Transverse speed of sound, Poisson's ratio, mean nearest-neighbour distance and bulk modulus results for crystals of three elements

This record gives calculated transverse speed of sound, Poisson's ratio, mean nearest-neighbour distance and bulk modulus for 16 crystals of three elements. The calculations were run in the unnamed code with PBEsol.

```
crystal            transverse speed of sound (km/s)  Poisson's ratio  mean nearest-neighbour distance (Å)  bulk modulus (GPa)
Ta3V2N5 (P-6m2)                                4.58             0.21                               2.1442                 353
TaAlFe2 (Heusler)                              3.74             0.24                               2.5312                 239
PtRhRu2 (I4/mmm)                               3.58             0.25                               2.6747                 321
VMoN2 (Pnnm)                                   5.41             0.24                               2.0879                 367
Sr3P2O8 (R-3m)                                 3.21             0.29                               1.7596                  95
MoSiGe (F222)                                  3.63             0.28                               2.5835                 195
TiCu4Ru (F-43m)                                2.45             0.37                               2.4877                 195
Hg3PbTe4 (P-43m)                               0.75             0.45                               2.8720                  37
AuSnAs (C2)                                    1.61             0.31                               2.5421                  53
Hg3PbS4 (P-43m)                                1.00             0.44                               2.5882                  53
BaSeO3 (P2_1/m)                                2.22             0.28                               1.9183                  49
ZrTaC2 (P4/mmm)                                4.46             0.21                               2.2617                 289
TiVO4 (Pnc2)                                   4.44             0.33                               1.8540                 232
VNi4Mo (Pmmn)                                  3.38             0.31                               2.5008                 249
AlIn3O6 (R3)                                   3.38             0.31                               1.9956                 178
NbAl5Pt2 (I4/mmm)                              2.81             0.30                               2.5947                 145
```

- Of all entries, VMoN2 had the highest transverse speed of sound (5.41 km/s) and Hg3PbTe4 the lowest (0.75 km/s).
- A higher bulk modulus mostly went together with a higher transverse speed of sound.
- Against the tendency, PtRhRu2 shows a higher bulk modulus than TiVO4 (321 GPa vs. 232 GPa), while its transverse speed of sound is lower (3.58 km/s vs. 4.44 km/s).
- The tendency likewise did not hold for VNi4Mo and MoSiGe. The bulk modulus of VNi4Mo was higher at 249 GPa, compared with 195 GPa for MoSiGe, while its transverse speed of sound was lower, at 3.38 km/s compared with 3.63 km/s.
- Of the entries, 4 contain vanadium. Their mean transverse speed of sound was 4.45 km/s, against 2.74 km/s for the others.